# Table of minimum direct gaps for crystals of two elements

Calculations with DD-PBE0 in VASP give the minimum direct gaps of 7 crystals of two elements. The table collects the results. Before these calculations, all structures were relaxed with r2SCAN+D3(BJ). The mean atomic mass depends only on the formula. It is therefore not an outcome of the calculations.

```
crystal           minimum direct gap (eV)  mean atomic mass (u)
GaSe (R3m)                           1.70                 74.35
GaS (R3m)                            2.76                 50.89
GaS (P6_3/mmc)                       2.86                 50.89
GeS2 (CdI2 type)                     1.89                 45.58
GeS2 (P3_121)                        3.01                 45.58
SeO2 (Aea2)                          4.00                 36.99
SO2 (Aea2)                           7.03                 21.35
```

Among these crystals, the minimum direct gap of SO2 is largest, namely 7.03 eV. That of GaSe is smallest, namely 1.70 eV. The mean atomic mass and the minimum direct gap tend to move in opposite directions. Where the mean atomic mass is higher, the minimum direct gap is mostly smaller. GaS (P6_3/mmc) is an exception. Its mean atomic mass is higher than that of GeS2 (CdI2 type) (50.89 u against 45.58 u). Yet its minimum direct gap, 2.86 eV, is larger than that of GeS2 (CdI2 type), 1.89 eV.